For 12 crystals that contain hafnium, the net spin moment per atom and formation energy were calculated with VASP 6.6.1 at the PBE level. The results are given in the table. The mean atomic mass was determined from the formula of each crystal, not from the calculations.

```
crystal      structure  mean atomic mass (u)  net moment per atom (μB)  formation energy (eV/atom)
HfMnPb           P-62c                   147                       0.7                       0.193
Zr6Hf4Cr3Ge   P6_3/mmc                   106                       0.0                      -0.026
HfFe2         P6_3/mmc                    97                       1.0                      -0.332
Hf2Al3Co      P6_3/mmc                    83                       0.2                      -0.489
LuHfCr7           R-3m                    80                       0.0                       0.194
ZrHf2Ni3Si3     P2_1/m                    79                       0.0                      -0.892
HfCoSi2           Immm                    73                       0.0                      -0.719
Hf2TiVN4          Cmmm                    64                       0.1                      -1.534
HfAl3Ni12       P4/mmm                    60                       0.1                      -0.456
Hf6Be15Ni8       Fm-3m                    58                       0.0                      -0.413
HfTiMoO6          Imm2                    46                       0.2                      -2.626
HfV3O8              Pm                    38                       0.2                      -2.619
```

The formation energy ranges from -2.626 eV/atom for HfTiMoO6 to 0.194 eV/atom for LuHfCr7. A higher formation energy is, in most cases, accompanied by a higher mean atomic mass. A departure from this tendency is seen for Hf6Be15Ni8 and ZrHf2Ni3Si3. Although the formation energy of Hf6Be15Ni8 (-0.413 eV/atom) is higher than that of ZrHf2Ni3Si3 (-0.892 eV/atom), its mean atomic mass is lower, at 58 u against 79 u. For LuHfCr7 relative to Zr6Hf4Cr3Ge, too, the tendency is not observed. With 0.194 eV/atom against -0.026 eV/atom, the formation energy of LuHfCr7 is higher, whereas its mean atomic mass of 80 u is lower than the value of 106 u found for Zr6Hf4Cr3Ge. For HfMnPb and LuHfCr7, the formation energy is nearly identical (0.193 eV/atom and 0.194 eV/atom), but the mean atomic mass differs markedly (147 u and 80 u).